## Computed work function, density of states near the Fermi level and mean nearest-neighbour distance for films with (0001) faces

For 10 films with (0001) faces, the work function, density of states near the Fermi level and mean nearest-neighbour distance have been calculated with PBEsol, using the unnamed code. The results are collected in the table below.

```
crystal          crystal structure                     film  work function (eV)  DOS within 0.2 eV of the Fermi level (states/eV per atom)  mean nearest-neighbour distance (Å)
Lu(0001)                         –  13 Å, Lu at the surface               3.411                                                      2.209                                3.310
Ti(0001)                       hcp                   11.5 Å               4.561                                                      1.420                                2.745
Co(0001)                       hcp                    6.0 Å               5.165                                                      1.161                                2.411
HfSn2(0001)                 P6_222                    7.6 Å               4.066                                                      0.829                                2.974
NbSi2(0001)                      –   9 Å, Nb at the surface               4.046                                                      0.774                                2.562
ThCd3(0001)                      –  10 Å, Cd at the surface               3.590                                                      0.691                                3.031
Hf5Sn6Pb4(0001)                  –  13 Å, Pb at the surface               4.008                                                      0.676                                2.943
Nb3S4(0001)                 P6_3/m                    8.4 Å               4.372                                                      0.649                                2.411
SnPb3(0001)                      –  11 Å, Pb at the surface               3.965                                                      0.548                                3.280
Ge3Sn2Pb3(0001)                  –  11 Å, Ge at the surface               4.456                                                      0.515                                2.959
```

The density of states near the Fermi level ranges from 0.515 states/eV per atom for Ge3Sn2Pb3(0001) to 2.209 states/eV per atom for Lu(0001). A comparison of density of states near the Fermi level and work function across the table reveals no clear trend. For the 3 entries that contain lead, the mean density of states near the Fermi level amounts to 0.580 states/eV per atom, as against 1.105 states/eV per atom for the remainder.